We calculated the effective hole mass, mean nearest-neighbour distance and density of 14 crystals of four elements with r2SCAN+rVV10, using the unnamed plane-wave code. The results are summarized in the table.

```
crystal             hole mass (mₑ)  mean nearest-neighbour distance (Å)  density (g/cm³)
MgZn5Te3Se3 (P3m1)             0.3                               2.5183            5.169
Sr2Sb2S3O2 (C2/m)              0.5                               2.3212            4.679
TaNbAg2O6 (R-3)                1.8                               2.0708            8.101
ZrTiCo2As2 (P-4m2)             1.1                               2.4465            7.384
Al3GaInSb5 (R3m)               0.2                               2.6719            4.824
ScGe2SbSe5 (P3m1)              0.8                               2.7293            5.457
AlGaAsP (Pmm2)                 0.2                               2.3964            3.931
Cs2MgPbBr6 (Pmm2)              0.2                               2.9365            4.489
Sr2ZrGeO6 (Amm2)               1.5                               2.0469            5.652
AlGa4In3P8 (Pm)                0.2                               2.3855            4.229
HfTiZn2O6 (R3)                 2.3                               1.9524            6.987
BaCaTi2O6 (P4mm)               1.4                               2.0622            5.085
Ba2NbBiO6 (Amm2)               0.3                               2.1384            6.718
ZrTiPb2O6 (P4/mmm)             0.5                               2.1503            8.198
```

Of all entries, HfTiZn2O6 shows the smallest mean nearest-neighbour distance, 1.9524 Å, while Cs2MgPbBr6 shows the largest, 2.9365 Å. In most cases, a crystal whose effective hole mass is larger has a smaller mean nearest-neighbour distance. One exception is ScGe2SbSe5. Its effective hole mass of 0.8 mₑ is larger than the 0.2 mₑ of AlGa4In3P8, but its mean nearest-neighbour distance, 2.7293 Å, is larger than that of AlGa4In3P8, 2.3855 Å. ZrTiCo2As2 and Ba2NbBiO6 likewise depart from the pattern. The effective hole mass is larger for ZrTiCo2As2 (1.1 mₑ) than for Ba2NbBiO6 (0.3 mₑ), whereas the mean nearest-neighbour distance is larger for ZrTiCo2As2 (2.4465 Å) than for Ba2NbBiO6 (2.1384 Å).